This memo reports lattice parameter b and band gap for 12 crystals of space group P2/c. All values come from PBEsol calculations in SIESTA.

\begin{tabular}{lrr}
\hline
crystal & b (Å) & band gap (eV) \\
\hline
LiLuF4 & 5.19 & 6.93 \\
TaInO4 & 5.81 & 3.46 \\
MgWO4 & 5.70 & 3.19 \\
NbInO4 & 5.81 & 3.05 \\
ZnWO4 & 5.71 & 2.81 \\
WMoO4 & 5.68 & 0.00 \\
VWO4 & 5.60 & 0.00 \\
Co2CuPtO4 & 5.58 & 0.00 \\
ZnWSe4 & 7.54 & 0.00 \\
HfWO4 & 5.71 & 0.00 \\
MgWS4 & 7.18 & 0.00 \\
MgWSe4 & 7.64 & 0.00 \\
\hline
\end{tabular}

In this set the lattice parameter b does not follow the band gap in any clear way. MgWSe4 tops the table in lattice parameter b with 7.64 Å. LiLuF4 sits at the bottom with 5.19 Å.

Down the group, the lattice parameter b grows steadily: MgWO4 5.70 Å, MgWS4 7.18 Å, MgWSe4 7.64 Å. The mean lattice parameter b is 5.70 Å over the 8 crystals that contain oxygen and 6.89 Å over the others.